Calculated maximum shift of a host atom and density of states near the Fermi level of point defects in crystals that contain aluminium

We calculated the maximum shift of a host atom and density of states near the Fermi level of 10 point defects in crystals that contain aluminium with PBEsol, using Quantum ESPRESSO 7.5, and collected the results in this table.

| crystal | crystal structure | defect | max. shift of a host atom (Å) | DOS within 0.4 eV of the Fermi level (states/eV per atom) |
|---|---|---|---|---|
| Zr6AlSiC4 | P-6m2 | Zr vacancy (site 2 of 3), cell of 35 atoms | 0.736 | 0.3 |
| TaAlSiC | R3m | Ta vacancy, cell of 27 atoms | 0.459 | 0.3 |
| Al5Ni2 | P6_3/mmc | Al vacancy (next to 6 Al and 6 Ni), cell of 27 atoms | 0.188 | 0.4 |
| AlCuRu | Fmmm | Cu vacancy, cell of 23 atoms | 0.142 | 0.6 |
| Ti4Nb3Al9 | P4/mmm | Nb-on-Al antisite (next to 8 Al and 4 Ti), cell of 32 atoms | 0.106 | 0.6 |
| Ti3AlN4 | P-43m | Ti-on-Al antisite, cell of 32 atoms | 0.090 | 0.5 |
| Al3CoCu2 | P4/mmm | Cu vacancy, cell of 23 atoms | 0.084 | 0.3 |
| TaNbAl6 | C2/m | Ta-on-Al antisite (next to 8 Al, 2 Nb and 2 Ta), cell of 24 atoms | 0.067 | 0.3 |
| Ti2AlC | P6_3/mmc | Al vacancy, cell of 31 atoms | 0.026 | 0.5 |
| VAlFe2 | Heusler | Fe-on-Al antisite, cell of 32 atoms | 0.017 | 0.4 |

At 0.736 Å, the maximum shift of a host atom of the Zr vacancy in Zr6AlSiC4 is the largest maximum shift of a host atom here. The smallest maximum shift of a host atom is that of the Fe-on-Al antisite in VAlFe2, at 0.017 Å. Sorting by density of states near the Fermi level doesn't bring the maximum shift of a host atom into any clear order here. The mean maximum shift of a host atom is 0.407 Å across the 3 crystals that contain carbon, compared with 0.099 Å across the others.